**On the surface energy and mean nearest-neighbour distance of films with (001) faces**

In the table that follows, 11 films with (001) faces are listed together with their surface energy and mean nearest-neighbour distance, as calculated with EAM in LAMMPS 22 Jul 2025.

```
crystal	crystal structure	film	surface energy (J/m²)	mean nearest-neighbour distance (Å)
TiAl2(001)	I4_1/amd	12.2 Å	1.1	2.8160
TaW2(001)	Fmmm	13.5 Å	2.5	2.7590
Ta8Au(001)	I4/mmm	6.8 Å	2.1	2.7583
Au(001)	I4/mmm	7.2 Å	1.6	2.6947
WMo(001)	P2_1/m	5.2 Å	2.5	2.6573
Cu5Au(001)	P2/m	19.3 Å	1.3	2.5518
W(001)	Pm-3n	5.7 Å	2.4	2.5398
Cu(001)	fcc	5.3 Å	1.3	2.5348
CoNiPt(001)	P2/m	6.4 Å	2.6	2.4983
Ni(001)	fcc	13.9 Å	1.6	2.4867
Fe(001)	bcc	7.1 Å	1.8	2.4753
```

The values of the surface energy extend from 1.1 J/m², obtained for TiAl2(001), up to 2.6 J/m², obtained for CoNiPt(001). For these crystals, knowledge of the surface energy gives no clear indication of the mean nearest-neighbour distance.